The table below gives minimum direct gap and effective hole mass for 9 crystals that contain sulfur. All values were obtained from PW91 calculations carried out in VASP. The geometries were taken from a preceding relaxation with PBE.

```
crystal         minimum direct gap (eV)  hole mass (mₑ)
CsInSO (Pmm2)                       0.5            1.21
TiSn3S8 (R-3m)                      0.6            0.99
ZrSn3S8 (R-3m)                      0.7            1.02
Ga2CS (R3m)                         1.0            0.26
CdHg5S6 (C2)                        1.3            1.62
CsYSO (Pmm2)                        1.5            0.93
Ag3SbS3 (R3c)                       1.5            0.56
AlCuS2 (I-42d)                      1.7            0.73
CaSO4 (Pmn2_1)                      6.0            3.92
```

The values of the minimum direct gap span a range between CsInSO, at 0.5 eV, and CaSO4, at 6.0 eV. No systematic connection between the minimum direct gap and the effective hole mass is apparent in these results. The 3 crystals that contain oxygen have a mean minimum direct gap of 2.7 eV, the others one of 1.1 eV.